## A computational survey of defect formation energy and maximum gap near the Fermi level in fluorine vacancies in crystals that contain fluorine

Using Quantum ESPRESSO at the PBEsol level, I obtained the defect formation energy and maximum gap near the Fermi level for 11 fluorine vacancies in crystals that contain fluorine, as tabulated below.

| crystal | crystal structure | defect | defect formation energy (eV) | max. gap near the Fermi level (eV) |
|---|---|---|---|---|
| Li2MnF6 | P4_2/mnm | F vacancy (site 1 of 2), cell of 35 atoms | 3.1 | 0.803 |
| Li2MnF4 | Cmmm | F vacancy (4-fold site), cell of 27 atoms | 5.5 | 0.957 |
| Pb2BrClF2 | P4mm | F vacancy, cell of 23 atoms | 4.8 | 2.101 |
| CaPbF4 | R-3m | F vacancy (next to 1 Ca, 6 F and 3 Pb), −1% biaxial strain in the (0001) plane, cell of 23 atoms | 5.1 | 3.010 |
| K2GeF6 | P-3m1 | F vacancy, cell of 26 atoms | 4.9 | 3.402 |
| CaHfO2F2 | R3m | F vacancy (7-fold site), cell of 23 atoms | 6.5 | 4.125 |
| CsF | rock salt | F vacancy, cell of 31 atoms | 6.0 | 4.577 |
| CsBe2BO3F2 | R32 | F vacancy, cell of 35 atoms | 6.7 | 4.708 |
| Na4LiF5 | R-3m | F vacancy (site 2 of 3), cell of 29 atoms | 6.5 | 4.747 |
| BaF2 | fluorite | F vacancy, cell of 23 atoms | 6.4 | 5.277 |
| CaF2 | fluorite | F vacancy, cell of 23 atoms | 6.6 | 5.423 |

Of all entries, the F vacancy in CsBe2BO3F2 has the highest defect formation energy (6.7 eV) and the F vacancy in Li2MnF6 the lowest (3.1 eV). As a rule, though not without exceptions, the crystals with a higher defect formation energy are also those whose maximum gap near the Fermi level is larger. Compare the F vacancy in Li2MnF4 and the F vacancy in K2GeF6. The defect formation energy of the F vacancy in Li2MnF4 is higher (5.5 eV against 4.9 eV), but its maximum gap near the Fermi level is smaller (0.957 eV against 3.402 eV), contrary to the tendency. The energies I report are for neutral defects, where the exchanged atoms come from or go to the pure elements.